Listed are 19 films with (001) faces with their work function and surface energy, all calculated with PBEsol as implemented in the unnamed plane-wave code.

| crystal | crystal structure | film | work function (eV) | surface energy (J/m²) |
|---|---|---|---|---|
| SnBi(001) | Cmce | 9.7 Å | 4.065 | 0.5 |
| Nb2W(001) | I4/mmm | 19.4 Å | 3.934 | 2.8 |
| ThRu2B2(001) | Fddd | 10.0 Å | 3.359 | 2.4 |
| TiSe(001) | Pnma | 6.2 Å | 3.986 | 1.0 |
| FeMoSi2(001) | P2_1 | 4.7 Å | 4.004 | 2.7 |
| Hf3CN2(001) | Immm | 14.5 Å | 2.903 | 2.8 |
| IrO2(001) | Pa-3 | 7.3 Å | 5.539 | 2.0 |
| Ga4Ru3(001) | C2/m | 4.8 Å | 4.301 | 1.6 |
| AuSn4(001) | Ccce | 6.5 Å | 4.062 | 0.6 |
| CoNiSi2(001) | P2_1 | 4.4 Å | 4.810 | 1.6 |
| ZrNi4As2(001) | P4_2/mnm | 7.4 Å | 4.614 | 1.9 |
| OsSi(001) | P2_13 | 4.7 Å | 5.111 | 2.8 |
| HfTiSi4(001) | C2/m | 12.8 Å | 4.750 | 1.7 |
| CoIrSiGe(001) | P2_1 | 9.4 Å | 4.808 | 1.7 |
| Fe(001) | bcc | 17.0 Å | 4.010 | 3.1 |
| NbPt8(001) | I4/mmm | 7.8 Å | 5.354 | 2.5 |
| NiRuGe2(001) | P2_1 | 9.5 Å | 4.566 | 2.1 |
| AuSn2(001) | Pbca | 17.7 Å | 4.325 | 0.6 |
| RuO2(001) | rutile | 10.8 Å | 4.368 | 2.0 |

The surface energy of Fe(001), 3.1 J/m², is the highest surface energy listed, while that of SnBi(001), 0.5 J/m², is the lowest surface energy. The table gives no sign of a systematic relation between surface energy and work function.